Calculations with r2SCAN in GPAW were carried out for 6 crystals that contain antimony, and the resulting band gap and effective hole mass are collected below. The mean atomic mass is not a result of the calculations but follows from the formula.

```
crystal              mean atomic mass (u)  band gap (eV)  hole mass (mₑ)
AlIn3Sb4 (Pm)                       107.3            0.5             0.1
AlGa5Sb6 (C222)                      92.2            0.7             0.1
AlGa3SbAs3 (Cm)                      72.8            0.9             0.1
Al6SbAs4P (C222)                     51.2            1.5             0.3
Zr2Pb4Sb2O13 (Imm2)                  69.7            1.9             1.0
Na3SbO4 (P-43n)                      31.8            3.0             3.2
```

The band gap and the mean atomic mass tend to move in opposite directions, a larger band gap usually being accompanied by a lower mean atomic mass. An exception is seen for Zr2Pb4Sb2O13 and Al6SbAs4P: Zr2Pb4Sb2O13 has the larger band gap of the two (1.9 eV against 1.5 eV), yet its mean atomic mass is higher (69.7 u against 51.2 u).